Films with (001) faces that contain oxygen: mean nearest-neighbour distance, band gap and surface energy

The table below lists the mean nearest-neighbour distance, band gap and surface energy of 12 films with (001) faces that contain oxygen, all of which were calculated with r2SCAN+rVV10 in the unnamed plane-wave code.

```
crystal       crystal structure    film  mean nearest-neighbour distance (Å)  band gap (eV)  surface energy (J/m²)
BeO(001)               P4_2/mnm  12.1 Å                               1.5855          6.129                  2.175
TaInO4(001)                P2/c   7.8 Å                               1.9292          3.215                  1.793
ZnGeO3(001)                Pnma  10.0 Å                               1.8953          2.019                  1.674
SbO2(001)                  C2/c  11.8 Å                               1.9610          0.000                  1.587
TiO2(001)              I4_1/amd   7.2 Å                               1.9276          1.919                  1.444
NbNiO4(001)                P2/c   9.9 Å                               1.8579          0.574                  1.423
ZrSiO4(001)              I4_1/a  10.5 Å                               1.7276          4.558                  1.389
CdO(001)              rock salt   9.4 Å                               2.3382          0.278                  0.975
Sr2FeO3(001)               Immm  12.4 Å                               2.1576          0.000                  0.873
ZnMoO4(001)                P2/c   4.9 Å                               1.7876          3.670                  0.783
BaMoO4(001)              I4_1/a   9.5 Å                               1.9252          4.395                  0.564
MoPbO4(001)              I4_1/a  12.0 Å                               1.8925          2.809                  0.472
```

The band gap and the mean nearest-neighbour distance appear to be inversely linked, since a larger band gap generally comes with a smaller mean nearest-neighbour distance in this set. An example that breaks the trend is TaInO4(001), whose band gap of 3.215 eV is larger than the 0.574 eV of NbNiO4(001), but whose mean nearest-neighbour distance of 1.9292 Å is larger than the 1.8579 Å of NbNiO4(001).